Volume per atom, band gap and effective hole mass of crystals that contain sodium: calculated values

The following table presents the volume per atom, band gap and effective hole mass of 15 crystals that contain sodium, as calculated with PBEsol using SIESTA 5.4.2.

| crystal | structure | volume per atom (Å³) | band gap (eV) | hole mass (mₑ) |
|---|---|---|---|---|
| NaAsPI | P4mm | 29.279 | 0.67 | 0.86 |
| NaInSe2 | R-3m | 24.136 | 1.07 | 0.58 |
| NaSi | C2/c | 23.093 | 1.08 | 0.61 |
| Na2YSe2F | Cmmm | 23.667 | 1.16 | 0.82 |
| Na2Zn2O3 | P2_1/c | 12.794 | 1.19 | 0.68 |
| NaYSe2 | R-3m | 25.016 | 1.78 | 0.42 |
| Na2PdF6 | Fm-3m | 13.066 | 1.91 | 3.22 |
| BaNa4S2Br2 | P4/mmm | 31.121 | 2.15 | 1.54 |
| CsNaS | P4/nmm | 29.462 | 2.55 | 1.21 |
| Na4SiGeO6 | Cm | 13.428 | 3.26 | 3.74 |
| NaLi5S3 | Imm2 | 16.941 | 3.50 | 0.79 |
| Na4LiH5 | I4/mmm | 12.774 | 3.53 | 0.76 |
| Na6I5Cl | C2/m | 31.070 | 3.64 | 0.84 |
| Na2HCl | R-3m | 18.441 | 3.91 | 1.94 |
| Na2WO4 | spinel | 13.527 | 4.96 | 4.21 |

The values of the volume per atom span the interval between 12.774 Å³, found for Na4LiH5, and 31.121 Å³, found for BaNa4S2Br2. Within this table, the volume per atom and the band gap show no clear relation to each other. Among the crystals in the table, 3 contain oxygen. Their mean volume per atom is 13.250 Å³, compared with 23.172 Å³ for the remainder. The band gaps given by PBEsol are typically lower than those found by measurement.